## A comparison of mean nearest-neighbour distance, longitudinal speed of sound and elastic constant C12 across crystals of space group I4/mcm

Using PBEsol in VASP 6.6.1, I worked out the mean nearest-neighbour distance, longitudinal speed of sound and elastic constant C12 for 7 crystals of space group I4/mcm, and these calculated values make up the table below.

```
crystal,mean nearest-neighbour distance (Å),longitudinal speed of sound (km/s),C12 (GPa)
Al5Co,2.49,7.083,53.63
Al2Cu,2.51,6.090,77.29
Sc2Fe,2.67,5.207,79.12
NaHF2,1.47,5.115,45.77
Ir3Ge,2.52,5.023,212.42
In2Rh,2.75,4.003,98.25
InTe,3.00,2.716,11.62
```

- Looking at the mean nearest-neighbour distance, the two ends of the range are InTe at 3.00 Å and NaHF2 at 1.47 Å.
- The data suggest that the longitudinal speed of sound tends to decrease as the mean nearest-neighbour distance increases, even if not every crystal follows this.
- Al2Cu and NaHF2 are a case where the tendency fails, since Al2Cu has the larger mean nearest-neighbour distance (2.51 Å compared with 1.47 Å) but a longitudinal speed of sound that is higher (6.090 km/s compared with 5.115 km/s).